I ran MACE-MPA-0 calculations in MACE 0.3.16 for 6 crystals of space group P4/mmm, and the table gives the resulting Young's modulus and elastic constant C13.

\begin{tabular}{lrr}
\hline
crystal & Young's modulus (GPa) & C13 (GPa) \\
\hline
BaSrBiSb5 & 26.8 & 38.4 \\
ZrZn4Sb2As2 & 48.9 & 54.3 \\
BaRu2PbO6 & 150.0 & 139.0 \\
SrCaNb2O6 & 181.9 & 93.8 \\
AlPb2SbO6 & 219.7 & 97.9 \\
MnFeNiPt & 233.0 & 169.3 \\
\hline
\end{tabular}

There was a general tendency for a higher elastic constant C13 to go with a higher Young's modulus. This did not hold for BaRu2PbO6 compared with SrCaNb2O6. With a higher elastic constant C13 of 139.0 GPa against 93.8 GPa, BaRu2PbO6 still had a lower Young's modulus, 150.0 GPa against 181.9 GPa.